The rows hold 6 crystals of space group P6_3/mmc. Their degree of spin polarisation near the Fermi level and maximum atomic spin moment are calculated values, obtained with r2SCAN in GPAW. The structures were relaxed beforehand with PBEsol. Mean atomic mass comes from the formula alone, not from the calculations.

| crystal | degree of spin polarisation (%) | mean atomic mass (u) | max. spin moment of an atom (μB) |
|---|---|---|---|
| YCrGe3 | 3 | 72 | 1.97 |
| LaCrGe3 | 8 | 82 | 1.93 |
| Fe3Ge | 14 | 60 | 2.48 |
| Fe3Sn | 30 | 72 | 2.61 |
| GaFe3 | 32 | 59 | 2.51 |
| FeSi | 51 | 42 | 2.00 |

At the top for degree of spin polarisation near the Fermi level stands FeSi, with 51 %. At the bottom stands YCrGe3, with 3 %. Sort the rows by mean atomic mass, and the degree of spin polarisation near the Fermi level mostly falls.

One exception is LaCrGe3. Its mean atomic mass is higher than that of YCrGe3, 82 u against 72 u. Yet its degree of spin polarisation near the Fermi level is higher, 8 % against 3 %. Of the crystals, 3 contain germanium. Their mean degree of spin polarisation near the Fermi level is 8 %, against 38 % for the others.